Unnamed-code calculations at the r2SCAN level provide the gap between filled and empty levels and change in volume per atom listed here for 8 point defects in crystals that contain oxygen.

| crystal | crystal structure | defect | gap between filled and empty levels (eV) | change in volume (%) |
|---|---|---|---|---|
| ZrHfTi2O8 | Cm | V-doped, cell of 36 atoms | 0.905 | -0.3 |
| NiO | R-3m | Si-doped, cell of 28 atoms | 0.000 | 0.5 |
| MgZn3Cd2O6 | C2 | 12.5% Sb | 0.000 | 0.8 |
| BaMg2P2O8 | R-3 | 12.5% As | 5.754 | 1.0 |
| GeO2 | P4_12_12 | In-doped, cell of 24 atoms | 1.081 | 1.9 |
| MgO | rock salt | 6.25% Nb | 1.282 | 2.6 |
| Ta2O5 | Pmmn | 25% Lu | 2.170 | 3.0 |
| LuVO4 | I4_1/a | 6.25% Se | 1.333 | 6.6 |

Crystals with a larger change in volume per atom mostly have a larger gap between filled and empty levels as well. One exception is MgO with 6.25% Nb: its change in volume per atom is larger than that of BaMg2P2O8 with 12.5% As (2.6 % against 1.0 %), yet its gap between filled and empty levels is smaller (1.282 eV against 5.754 eV).